## Computed volume per atom and density for crystals that contain bromine

This table gathers 14 crystals that contain bromine and gives the volume per atom and density of each, as PET-OMAD-S predicts them in UPET.

```
crystal	structure	volume per atom (Å³)	density (g/cm³)
CsSnBr3	cubic perovskite	38.1	4.278
RbSnBr3	cubic perovskite	37.9	3.892
PbBr2	rutile	37.5	5.423
TlPbBr3	I4/mcm	36.6	5.915
K10BrN3	P-6m2	35.6	1.711
PbBrCl	Cmmm	35.0	5.100
Cs2YAgBr6	Fm-3m	34.1	4.581
K2SnBr6	Fm-3m	32.4	3.856
K4Br3F	Pm-3m	32.2	2.679
KNaBr2	P-3m1	30.4	3.033
Zn2CdHgP2Br2	Pmm2	25.8	5.346
Li2BrCl	Amm2	19.5	2.748
Zn4SbBr2N	I-4m2	19.0	6.078
Na4BrF3	Pm-3m	17.2	2.763
```

CsSnBr3 has the largest volume per atom in the table, 38.1 Å³, while Na4BrF3 has the smallest, 17.2 Å³. Knowing the volume per atom of a crystal here tells us little about its density. The density of a crystal is the mean atomic mass divided by the volume per atom. In units of u and Å³, this ratio times 1.6605 gives g/cm³. Split the table in two: 3 crystals contain lead and average a volume per atom of 36.4 Å³, and the remaining ones average 29.3 Å³.